**Calculated mean nearest-neighbour distances of crystals of three elements**

For 8 crystals of three elements, the mean nearest-neighbour distances were calculated in VASP with PBE, and the table collects the results. The mean atomic mass followed directly from the chemical formula.

```
crystal,structure,mean atomic mass (u),mean nearest-neighbour distance (Å)
GaAuBi2,P3m1,171.16,2.788
Ga2In3As5,I-4m2,85.85,2.592
TiNi2Cu,Heusler,57.20,2.519
LuTiSi,P4/nmm,83.64,2.769
GeSiC2,C2/m,31.18,1.791
NaCrO2,C2/m,26.75,2.112
Ga4Sb3As,Pmm2,89.89,2.597
ZnFe5O8,F-43m,33.76,1.964
```

Where the mean nearest-neighbour distance was larger, the mean atomic mass was usually higher too. One exception was LuTiSi: its mean nearest-neighbour distance was larger than that of Ga2In3As5 (2.769 Å against 2.592 Å), yet its mean atomic mass was lower (83.64 u against 85.85 u).